The table below lists distance to the site's neighbours, density of states near the Fermi level and change in volume per atom for 12 point defects in crystals that contain zirconium. All values are calculated, using PBE in VASP 6.6.1.

```
crystal     crystal structure                      defect  mean distance to neighbours (Å)  DOS within 0.4 eV of the Fermi level (states/eV per atom)  change in volume (%)
Zr2TiPtSi4                 Pm                      25% Zn                             2.69                                                       0.47                -1.395
ZrAlN2                  P-3m1                       25% C                             2.21                                                       0.21                 4.065
Zr3VN4                  Pm-3m  Pb-doped, cell of 32 atoms                             2.50                                                       0.33                 3.472
ZrNb3C4                  R-3m  Hf-doped, cell of 32 atoms                             2.28                                                       0.34                 0.611
ZrHfN2                   P3m1                    11.1% Ti                             2.24                                                       0.33                -1.060
Zr2HfTi3N6               P3m1                     16.7% O                             2.30                                                       0.40                 0.479
Zr2Ni                  I4/mcm  Fe-doped, cell of 24 atoms                             2.72                                                       1.20                 0.032
ZrHfTi2Si4                 Pm                    12.5% As                             2.69                                                       0.41                 0.851
ZrTiN                    Cmmm  Se-doped, cell of 24 atoms                             2.44                                                       0.55                 5.726
Zr2SiGe                P2_1/m                      25% Nb                             2.78                                                       0.40                -3.186
ZrHfTiN3                 P3m1  Sc-doped, cell of 24 atoms                             2.26                                                       0.35                -0.566
ZrRuP                   P-62m                    16.7% As                             2.70                                                       0.54                 1.325
```

- Crystals with a larger distance to the site's neighbours mostly have a higher density of states near the Fermi level as well. It's a tendency, not a rule.
- Compare Zr2SiGe with 25% Nb with Se-doped ZrTiN. Zr2SiGe with 25% Nb has a larger distance to the site's neighbours (2.78 Å against 2.44 Å). Its density of states near the Fermi level, though, is lower: 0.40 states/eV per atom against 0.55 states/eV per atom.
- The distance to the site's neighbours is almost equal for Fe-doped Zr2Ni (2.72 Å) and ZrRuP with 16.7% As (2.70 Å). The density of states near the Fermi level is not. It is 1.20 states/eV per atom for Fe-doped Zr2Ni and 0.54 states/eV per atom for ZrRuP with 16.7% As.